## Rhodium vacancies in crystals that contain rhodium compared by outward shift of the neighbours and maximum shift of a host atom

The table below lists the calculated outward shift of the neighbours and maximum shift of a host atom of 7 rhodium vacancies in crystals that contain rhodium. All values were obtained with r2SCAN in VASP 6.6.1.

```
crystal	crystal structure	defect	mean outward shift of neighbours (Å)	max. shift of a host atom (Å)
MnRh2O4	spinel	Rh vacancy, cell of 27 atoms	0.184	0.24
BaRh2	cubic Laves	Rh vacancy, cell of 23 atoms	0.130	0.18
Rh2O3	R-3c	Rh vacancy, cell of 39 atoms	0.096	0.17
RhSi	P2_13	Rh vacancy, cell of 31 atoms	-0.022	0.15
CaRh2	cubic Laves	Rh vacancy, cell of 23 atoms	0.041	0.08
RhTe2	Pa-3	Rh vacancy, cell of 23 atoms	0.005	0.08
Al3NiPtRh	P4mm	Rh vacancy, cell of 23 atoms	-0.059	0.06
```

As a rule, though not without exceptions, the maximum shift of a host atom rises with the outward shift of the neighbours. The tendency does not hold everywhere. For the Rh vacancy in CaRh2, the outward shift of the neighbours is 0.041 Å, above the -0.022 Å of the Rh vacancy in RhSi, but the maximum shift of a host atom of the Rh vacancy in CaRh2, 0.08 Å, is smaller than that of the Rh vacancy in RhSi, 0.15 Å. Of all the entries, the Rh vacancy in MnRh2O4 shows the largest maximum shift of a host atom and the Rh vacancy in Al3NiPtRh the smallest: 0.24 Å against 0.06 Å.